Here are the distance to the site's neighbours, substitution energy and change in volume per atom of 12 point defects in crystals that contain boron, as obtained from r2SCAN calculations with GPAW 26.7.0.

| crystal | crystal structure | defect | mean distance to neighbours (Å) | substitution energy (eV) | change in volume (%) |
|---|---|---|---|---|---|
| B3AsP2 | Pmm2 | Ge-doped, cell of 24 atoms | 2.27 | 2.864 | 4.8 |
| AlBSb2 | R3m | Ge-doped, cell of 28 atoms | 2.75 | -0.754 | 3.6 |
| BP | zinc blende | Hg-doped, cell of 54 atoms | 2.31 | 5.926 | 3.4 |
| B2PN | P-4m2 | Se-doped, cell of 32 atoms | 2.00 | 2.852 | 1.4 |
| BN | wurtzite | C-doped, cell of 36 atoms | 1.58 | 4.593 | 0.9 |
| AlB2 | P6/mmm | Zn-doped, cell of 24 atoms | 2.40 | 0.738 | 0.6 |
| InBSb2 | P-4m2 | Sn-doped, cell of 32 atoms | 2.79 | 0.873 | 0.5 |
| SrB6 | Pm-3m | K-doped, cell of 56 atoms | 3.08 | 2.622 | 0.1 |
| TiB2 | P6/mmm | W-doped, cell of 24 atoms | 2.38 | 2.373 | -0.1 |
| GaB2As3 | P3m1 | C-doped, cell of 24 atoms | 2.15 | 2.986 | -0.2 |
| TaB2 | P6/mmm | W-doped, cell of 24 atoms | 2.43 | 1.851 | -0.6 |
| HfB2 | P6/mmm | V-doped, cell of 24 atoms | 2.47 | 1.623 | -2.3 |

The substitution energy and the distance to the site's neighbours tend to move in opposite directions in this table. Compare K-doped SrB6 with Zn-doped AlB2: at 2.622 eV against 0.738 eV, the substitution energy of K-doped SrB6 is higher, while its distance to the site's neighbours of 3.08 Å is larger than the 2.40 Å of Zn-doped AlB2. The defects are neutral, and their energies are for atoms exchanged with the pure elements.